This screening covers 6 crystals of space group P4/mmm. For each crystal, the mean nearest-neighbour distance, effective hole mass and density were computed at the PBEsol level using CP2K.

| crystal | mean nearest-neighbour distance (Å) | hole mass (mₑ) | density (g/cm³) |
|---|---|---|---|
| LuAl2BiO6 | 2.0124 | 1.0 | 8.575 |
| Ti2Ge3SnO9 | 2.0857 | 1.4 | 5.277 |
| TiSnPb2O6 | 2.1478 | 0.5 | 8.495 |
| HfTiPb2O6 | 2.1486 | 0.4 | 9.307 |
| Cs2HgPbF6 | 2.5011 | 0.5 | 6.181 |
| SrMgS2 | 2.8373 | 0.4 | 3.192 |

The mean nearest-neighbour distance of SrMgS2 is the largest in this set, at 2.8373 Å. At the other end, LuAl2BiO6 has a mean nearest-neighbour distance of 2.0124 Å. In this table, the mean nearest-neighbour distance mostly falls as the effective hole mass rises. A few crystals may depart from this. Compare Ti2Ge3SnO9 with LuAl2BiO6. The effective hole mass is 1.4 mₑ for Ti2Ge3SnO9 and 1.0 mₑ for LuAl2BiO6. The mean nearest-neighbour distance, however, is 2.0857 Å for Ti2Ge3SnO9 and 2.0124 Å for LuAl2BiO6, so that of Ti2Ge3SnO9 is larger.